### Screening of crystals that contain selenium by shortest interatomic distance and c/a ratio

This table brings together the shortest interatomic distance and c/a ratio of 13 crystals that contain selenium. The numbers come from calculations with PBEsol in the unnamed plane-wave code.

| crystal | structure | shortest distance (Å) | c/a |
|---|---|---|---|
| Bi2Se3 | tetradymite | 2.83 | 6.78 |
| WSe2 | 2H-MoS2 type | 2.51 | 3.84 |
| WSe2 | P6_3/mmc | 2.51 | 3.84 |
| MoSe2 | 2H-MoS2 type | 2.50 | 3.83 |
| PtSe2 | 2H-MoS2 type | 2.54 | 3.06 |
| Cu3SbSe4 | I-42m | 2.37 | 1.99 |
| GeSe2 | I-42d | 2.38 | 1.66 |
| CdSe | wurtzite | 2.63 | 1.63 |
| SnSe2 | CdI2 type | 2.70 | 1.51 |
| PtSe2 | CdI2 type | 2.50 | 1.24 |
| TlSe | I4/mcm | 2.70 | 0.88 |
| WSe2 | rutile | 2.48 | 0.54 |
| InMo3Se3 | P6_3/m | 2.59 | 0.51 |

At the top of the range, the c/a ratio of Bi2Se3 is largest, at 6.78. At the bottom sits InMo3Se3, with 0.51. Across this set, knowing the shortest interatomic distance of a crystal says little about its c/a ratio. The shortest interatomic distance hardly separates WSe2 (P6_3/mmc) from PtSe2 (CdI2 type) (2.51 Å against 2.50 Å), while the c/a ratio does, at 3.84 and 1.24.